For 9 crystals that contain titanium I have computed the density, volume per atom and formation energy with PBE, using the unnamed plane-wave code. The results are collected in the table below. The mean atomic mass in the table is not a result of the calculations. It follows directly from the chemical formula.

| crystal | density (g/cm³) | volume per atom (Å³) | mean atomic mass (u) | formation energy (eV/atom) |
|---|---|---|---|---|
| TiNbAl6 (Cmmm) | 3.93 | 15.99 | 37.83 | -0.415 |
| Li2TiCoO4 (P-1) | 4.26 | 8.99 | 23.08 | -2.096 |
| ZrTi3Si4 (Cmc2_1) | 4.59 | 15.70 | 43.40 | -0.790 |
| TiGe (P6_3/mmc) | 4.61 | 21.70 | 60.25 | -0.154 |
| Zr2HfTiSe8 (P-4m2) | 6.12 | 23.54 | 86.71 | -0.975 |
| Ba4Hf2TiNbO12 (I4/mmm) | 7.23 | 14.22 | 61.95 | -3.140 |
| HfTi2Nb3N6 (Pmm2) | 8.30 | 10.63 | 53.08 | -1.336 |
| TiTaMo2 (C2/m) | 10.61 | 16.46 | 105.18 | -0.075 |
| Ti2Pt3Ir3B2 (P4mm) | 14.47 | 14.68 | 127.93 | -0.426 |

The volume per atom ranges from 8.99 Å³ for Li2TiCoO4 to 23.54 Å³ for Zr2HfTiSe8. I find that volume per atom and formation energy tend to rise together: where the volume per atom is larger, the formation energy is usually higher as well. Consider Zr2HfTiSe8 and TiNbAl6. The volume per atom is 23.54 Å³ for Zr2HfTiSe8 and 15.99 Å³ for TiNbAl6, so Zr2HfTiSe8 has the larger volume per atom. Its formation energy, however, is lower: -0.975 eV/atom, as against -0.415 eV/atom.